**Computed values of defect formation energy and gap between filled and empty levels for point defects in crystals that contain selenium**

The table below lists the defect formation energy and gap between filled and empty levels of 15 point defects in crystals that contain selenium, all of which were calculated with r2SCAN in GPAW.

```
crystal     crystal structure                                                     defect  defect formation energy (eV)  gap between filled and empty levels (eV)
ZrSeO                  P4/nmm                               Zr vacancy, cell of 23 atoms                           9.0                                       0.0
ZnAlInSe4                 I-4                        Al-on-In antisite, cell of 35 atoms                          −0.8                                       2.2
NaPSe2                   C2/m           P-on-Se antisite (4-fold site), cell of 32 atoms                           1.0                                       0.5
TiSn3SeS7                   –    Se-on-S antisite (site 3 of 5), sheet, cell of 36 atoms                           0.2                                       0.8
BiSbTe2Se                   –  Te-on-Se antisite (next to 3 Sb), sheet, cell of 20 atoms                           0.1                                       0.9
Zn2SeS                    R3m        Zn vacancy (next to 1 S and 3 Se), cell of 27 atoms                           3.9                                       0.0
SnSeS                    Imma                         Se-on-S antisite, cell of 24 atoms                           0.2                                       0.7
CdCu2GeSe4              I-42m                               Se vacancy, cell of 31 atoms                           2.0                                       0.4
Zn2TeSe                   R3m       Zn vacancy (next to 3 Se and 1 Te), cell of 27 atoms                           2.8                                       0.0
Cd5Se2S3                  R3m                 Se vacancy (site 2 of 2), cell of 29 atoms                           3.1                                       1.4
Ge2TeSe                  P3m1                 Ge vacancy (site 6 of 6), cell of 35 atoms                           0.5                                       0.0
GeSn2Te2Se               P3m1         Ge-on-Sn antisite (next to 6 Te), cell of 24 atoms                           0.4                                       0.4
Al8Te4SeS3                  –   Se-on-Te antisite (site 1 of 2), sheet, cell of 32 atoms                          −1.0                                       1.7
NaAgSe                 P4/nmm                        Ag-on-Na antisite, cell of 24 atoms                           1.7                                       0.4
MgZnSe2                  R-3m                               Zn vacancy, cell of 27 atoms                           2.5                                       0.0
```

There is a tendency in the table for a larger gap between filled and empty levels to go together with a lower defect formation energy, even if not every crystal fits it. Not all crystals fit this pattern, as the case of the Se vacancy in Cd5Se2S3 and the Ge vacancy in Ge2TeSe shows: the gap between filled and empty levels of the Se vacancy in Cd5Se2S3 is larger (1.4 eV against 0.0 eV), while its defect formation energy is higher (3.1 eV against 0.5 eV).